## Table of mean nearest-neighbour distance, product of resistivity and mean free path and Drude plasma energy for crystals of three elements

The table lists 6 crystals of three elements with their mean nearest-neighbour distance, product of resistivity and mean free path and Drude plasma energy. All values were calculated with PBE in VASP.

| crystal | structure | mean nearest-neighbour distance (Å) | resistivity × mean free path (×10⁻¹⁶ Ω m²) | Drude plasma energy (eV) |
|---|---|---|---|---|
| Al2Cu2Pt | R3m | 2.5867 | 9.972 | 6.148 |
| ZrTaC2 | R-3m | 2.2724 | 10.382 | 6.027 |
| Fe2CoNi | P-6m2 | 2.5037 | 7.064 | 5.319 |
| Zr2CrN3 | I4/mmm | 2.1349 | 10.442 | 5.978 |
| Zr2TiC3 | Immm | 2.2706 | 28.900 | 3.228 |
| LiAg2Ge | Heusler | 2.7852 | 12.510 | 6.247 |

In most cases, a crystal with a higher Drude plasma energy also has a larger mean nearest-neighbour distance. This is a tendency, not a law. Among the departures from this tendency is ZrTaC2. Its Drude plasma energy of 6.027 eV exceeds the 5.319 eV of Fe2CoNi, whereas its mean nearest-neighbour distance (2.2724 Å) is smaller than the 2.5037 Å found for Fe2CoNi. The mean nearest-neighbour distance is largest for LiAg2Ge (2.7852 Å) and smallest for Zr2CrN3 (2.1349 Å).